## Crystals of three elements compared by elastic constant C44, bulk modulus and density

Listed below are 15 crystals of three elements with their elastic constant C44, bulk modulus and density, each worked out in SIESTA 5.4.2 with PBEsol.

| crystal | structure | C44 (GPa) | bulk modulus (GPa) | density (g/cm³) |
|---|---|---|---|---|
| Hf3TaC4 | Pm-3m | 192 | 283.0 | 13.391 |
| BaNbO3 | cubic perovskite | 85 | 187.3 | 6.790 |
| YGaN2 | P3m1 | 32 | 128.0 | 5.237 |
| Zn4TeSe3 | P-43m | 32 | 57.1 | 5.348 |
| Li2InPb | Heusler | 32 | 38.4 | 6.888 |
| In4SbAs3 | P-43m | 31 | 51.8 | 5.555 |
| Cd2SeS | P4/mmm | 28 | 78.8 | 6.595 |
| BaMgSi | P4/nmm | 20 | 38.2 | 3.808 |
| AgInTe2 | I-42d | 18 | 48.3 | 5.976 |
| MgHgSe2 | P6_3mc | 11 | 48.6 | 5.621 |
| Cd2TeSe | R3m | 11 | 45.5 | 5.656 |
| ZnSO4 | F-43m | 10 | 79.8 | 2.250 |
| KICl2 | R-3m | 8 | 13.7 | 3.171 |
| NaAgF3 | cubic perovskite | 7 | 66.5 | 3.938 |
| LiPbBr3 | cubic perovskite | 2 | 23.4 | 3.764 |

- On the whole, crystals with a higher elastic constant C44 also have a higher density, though not every pair follows this.
- YGaN2 goes against this: its elastic constant C44 is higher than that of AgInTe2 (32 GPa against 18 GPa), yet its density is lower (5.237 g/cm³ against 5.976 g/cm³).
- Comparing Zn4TeSe3 with Cd2SeS gives a further exception. Although Zn4TeSe3 has the higher elastic constant C44 of the two (32 GPa versus 28 GPa), its density is lower: 5.348 g/cm³ for Zn4TeSe3 and 6.595 g/cm³ for Cd2SeS.
- No crystal here goes above the elastic constant C44 of Hf3TaC4, which is 192 GPa, or below that of LiPbBr3, which is 2 GPa.